For 11 point defects in crystals that contain oxygen, the maximum gap near the Fermi level and maximum atomic spin moment were calculated with vdW-DF-cx. The calculations were run in SIESTA 5.4.2, and the results are collected in the table. The calculations were done on structures that had previously been relaxed with PBE.

\begin{tabular}{lrrrr}
\hline
crystal & crystal structure & defect & max. gap near the Fermi level (eV) & max. spin moment of an atom (μB) \\
\hline
YMn2O4 & C2/c & 25\% Fe & 0.31 & 4.5 \\
AlInO3 & R32 & W-doped, cell of 40 atoms & 2.22 & 2.0 \\
HfGeO4 & Cmmm & Ge vacancy, cell of 23 atoms & 2.40 & 1.0 \\
KAlMo2O8 & P-3m1 & Mo vacancy, cell of 35 atoms & 1.02 & 0.9 \\
Hf2VAlO8 & I-4 & Hf vacancy (site 1 of 2), cell of 23 atoms & 1.54 & 0.7 \\
HfSi3O8 & P2 & Si vacancy (site 3 of 3), cell of 23 atoms & 4.33 & 0.5 \\
MgZnO2 & P3m1 & Zn vacancy (site 3 of 3), cell of 35 atoms & 1.71 & 0.4 \\
HfTiPb2O6 & Pmm2 & 8.33\% F & 2.64 & 0.4 \\
Mg3Zn4O7 & R3m & Mg vacancy (site 1 of 3), cell of 41 atoms & 1.32 & 0.4 \\
La2SnPbO6 & R-3 & In-doped, cell of 40 atoms & 1.51 & 0.4 \\
Al3GaO6 & R3 & Pb-doped, cell of 40 atoms & 1.94 & 0.2 \\
\hline
\end{tabular}

The maximum gap near the Fermi level of the Si vacancy in HfSi3O8, 4.33 eV, is the largest value in the table. At the other end, 0.31 eV is obtained for YMn2O4 with 25% Fe. No clear relation between maximum atomic spin moment and maximum gap near the Fermi level is seen in this table.